### Films with (101) faces and their surface energy, mean nearest-neighbour distance and work function

This table collects calculated surface energy, mean nearest-neighbour distance and work function for 10 films with (101) faces, obtained with PBE as implemented in VASP.

\begin{tabular}{lrrrrr}
\hline
crystal & crystal structure & film & surface energy (J/m²) & mean nearest-neighbour distance (Å) & work function (eV) \\
\hline
MoN(101) & I4/mmm & 11.0 Å & 1.931 & 1.99 & 4.5 \\
Ni2B(101) & I4/mcm & 4.9 Å & 2.200 & 2.05 & 4.9 \\
ZnIr2B2(101) & I4/mmm & 5.8 Å & 2.018 & 2.17 & 4.6 \\
NiRuSi4(101) & P4/mmm & 6.4 Å & 1.069 & 2.33 & 5.0 \\
BaNi2P2(101) & I4/mmm & 3.8 Å & 0.697 & 2.36 & 4.3 \\
Ce2TeO2(101) & I4/mmm & 3.9 Å & 0.676 & 2.40 & 2.0 \\
BaCo2As2(101) & I4/mmm & 7.6 Å & 0.761 & 2.48 & 3.7 \\
BaRu2As2(101) & I4/mmm & 11.9 Å & 1.193 & 2.62 & 4.1 \\
BaCr2As2(101) & I4/mmm & 11.8 Å & 0.860 & 2.62 & 3.9 \\
In2Ni(101) & I4/mcm & 10.5 Å & 0.674 & 2.65 & 4.2 \\
\hline
\end{tabular}

Among these crystals, the highest surface energy belongs to Ni2B(101), at 2.200 J/m², and the lowest to In2Ni(101), at 0.674 J/m². Crystals with a higher surface energy mostly have a smaller mean nearest-neighbour distance. One case against the tendency: BaRu2As2(101), with a higher surface energy than BaNi2P2(101) (1.193 J/m² against 0.697 J/m²), has a mean nearest-neighbour distance of 2.62 Å, which is larger than the 2.36 Å of BaNi2P2(101). A mean surface energy of 0.878 J/m² holds for the 4 crystals that contain barium, against 1.428 J/m² for all others.